# Crystals that contain magnesium: mean nearest-neighbour distance and formation energy

The mean nearest-neighbour distance and formation energy of 20 crystals that contain magnesium in this table come from SevenNet-0+D3(BJ) calculations in SevenNet. The mean atomic mass follows directly from the composition and was not calculated.

```
crystal               mean nearest-neighbour distance (Å)  mean atomic mass (u)  formation energy (eV/atom)
Mg2SiO4 (Pbam)                                      1.871                 20.10                      -2.811
MgO (wurtzite)                                      1.975                 20.15                      -2.726
MgAl2O4 (Imma)                                      1.848                 20.32                      -3.058
Mg10ZnCdO12 (P-1)                                   2.100                 25.53                      -2.573
Mg2Zn2SiGeO8 (Cm)                                   1.784                 29.15                      -2.095
Mg4ZnSnO6 (P-3m1)                                   2.137                 31.44                      -2.247
Mg2Zr3TiO10 (Cm)                                    1.996                 33.13                      -3.168
MgZn2O3 (P6_3mc)                                    1.984                 33.84                      -1.904
MgZn2O3 (Cmc2_1)                                    1.978                 33.84                      -1.902
Mg2CdCl6 (P-31m)                                    2.529                 41.52                      -1.776
MgIn4CdO8 (F-43m)                                   2.143                 51.71                      -1.753
Mg4TeSe3 (P3m1)                                     2.589                 57.72                      -1.116
Mg4CdSe5 (I-4m2)                                    2.571                 60.45                      -1.103
Mg2GaAgSe4 (I-42m)                                  2.486                 67.76                      -0.814
Mg3ZnCd2Se6 (P1)                                    2.538                 69.75                      -0.915
MgCdGe2As4 (I-4)                                    2.492                 72.71                      -0.153
MgZn2CdTe2Se2 (Cmm2)                                2.558                 85.08                      -0.624
MgI2 (CdI2 type)                                    2.915                 92.70                      -1.383
MgHg3S4 (Pm)                                        2.502                 94.29                      -0.510
MgHgTe2 (R3m)                                       2.788                120.02                      -0.449
```

Crystals with a higher mean atomic mass mostly have a larger mean nearest-neighbour distance as well. An exception: MgHg3S4 has a higher mean atomic mass than Mg4TeSe3 (94.29 u against 57.72 u), while its mean nearest-neighbour distance is smaller (2.502 Å against 2.589 Å). Of all crystals here, MgI2 has the largest mean nearest-neighbour distance and Mg2Zn2SiGeO8 the smallest.